### Calculated densities of states near the Fermi level of crystals of three elements

Here we collect the densities of states near the Fermi level of 10 crystals of three elements. The values come from calculations with r2SCAN+D3(BJ), run in VASP. The column for mean atomic mass does not come from the calculations. It is taken from the formula.

| crystal | structure | DOS within 0.2 eV of the Fermi level (states/eV per atom) | mean atomic mass (u) |
|---|---|---|---|
| Si4GeSn3 | P3m1 | 0.02 | 67.6 |
| SiGeSn2 | Pmm2 | 0.03 | 84.5 |
| SiP2C | Pmn2_1 | 0.06 | 25.5 |
| LiAg2Sb | Heusler | 0.09 | 86.1 |
| Ge2PbC3 | P3m1 | 0.17 | 64.7 |
| Sn2CS2 | I4/mmm | 0.26 | 62.7 |
| Zr2TiTe6 | C2/m | 0.29 | 110.7 |
| CuSnO2 | P4/nmm | 0.36 | 53.6 |
| Cu4SnAs4 | P-43m | 0.47 | 74.7 |
| AgGaS2 | P3m1 | 0.68 | 60.4 |

In this table, the density of states near the Fermi level of AgGaS2 is the highest, at 0.68 states/eV per atom. That of Si4GeSn3 is the lowest, at 0.02 states/eV per atom. The mean atomic mass and the density of states near the Fermi level appear unrelated in this table. A mean density of states near the Fermi level of 0.04 states/eV per atom holds for the 3 crystals that contain silicon. The other crystals have a mean density of states near the Fermi level of 0.33 states/eV per atom.